**A look at elastic constant C12, Debye temperature, Poisson's ratio and elastic constant C33 in crystals of space group R-3m**

Each of the 14 crystals of space group R-3m in this table comes with its elastic constant C12, Debye temperature, Poisson's ratio and elastic constant C33, as calculated with PET-OMAD-S in UPET 0.3.1.

```
crystal	C12 (GPa)	elastic Debye temperature (K)	Poisson's ratio	C33 (GPa)
CdIr4	166	350.0	0.29	459
Zr2AlRh4Bi	147	237.3	0.39	168
Zr2Nb3N5	143	593.0	0.29	358
ZrHfN2	139	534.9	0.26	373
ZrTiN2	135	684.9	0.26	363
Co4CuPt3O8	132	475.1	0.32	611
Hf2BC	120	445.5	0.25	316
LaCuO2	108	231.6	0.43	191
ZnB12C2	106	1289.1	0.13	650
Ag2Sb	70	187.3	0.38	128
AgBiTe2	35	161.2	0.34	59
PbSnS2	28	226.1	0.30	71
RbBiS2	19	227.8	0.25	68
KLaTe2	18	148.8	0.31	36
```

ZnB12C2 has the highest Debye temperature in the table, at 1289.1 K, and KLaTe2 the lowest, at 148.8 K. A higher Debye temperature mostly comes with a higher elastic constant C33. The trend does not hold for Zr2Nb3N5 and CdIr4. With 593.0 K against 350.0 K, Zr2Nb3N5 is the one whose Debye temperature is higher, but its elastic constant C33 is lower (358 GPa against 459 GPa). A further case involves ZrTiN2 and Co4CuPt3O8: although ZrTiN2 has the higher Debye temperature, 684.9 K to the 475.1 K of Co4CuPt3O8, the elastic constant C33 of ZrTiN2 is lower, 363 GPa against 611 GPa.